### Calculated net spin moment per atom and surface energy of films that contain vanadium

Here we consider 15 films that contain vanadium and report their net spin moment per atom and surface energy, which were calculated at the PBEsol level with GPAW.

| crystal | crystal structure | film | net moment per atom (μB) | surface energy (J/m²) |
|---|---|---|---|---|
| V2MnFe(110) | P4/mmm | 6.0 Å | 0.18 | 3.075 |
| VMo2Si5Ge(010) | Cm | 9.0 Å | 0.05 | 2.271 |
| VAlO3(0001) | R-3 | 9.1 Å | 0.40 | 1.741 |
| Sc2V(11-20) | P-6m2 | 9.4 Å | 0.56 | 1.580 |
| Zr2Ti2VN5(010) | Imm2 | 4.4 Å | 0.05 | 1.436 |
| VAu4(110) | I4/m | 9.1 Å | 0.45 | 1.399 |
| VF2(001) | rutile | 8.1 Å | 1.00 | 1.206 |
| Nb2VWO8(010) | Cmm2 | 3.4 Å | 0.16 | 1.107 |
| ScVSn2(100) | Pmn2_1 | 4.2 Å | 0.68 | 1.051 |
| NbVO4(110) | I4_1md | 9.4 Å | 0.33 | 1.018 |
| HfVO4(100) | P-42_1m | 7.0 Å | 0.17 | 1.011 |
| VSnO4(100) | Cmmm | 6.5 Å | 0.17 | 0.782 |
| VO2(100) | rutile | 9.1 Å | 0.33 | 0.707 |
| NbVSe4(001) | P2_1/c | 8.6 Å | 0.01 | 0.686 |
| VCuTeO(100) | P4/nmm | 7.2 Å | 0.32 | 0.264 |

The largest net spin moment per atom in the table belongs to VF2(001) (1.00 μB), and the smallest to NbVSe4(001) (0.01 μB). For these crystals, the surface energy and the net spin moment per atom appear to vary independently of one another.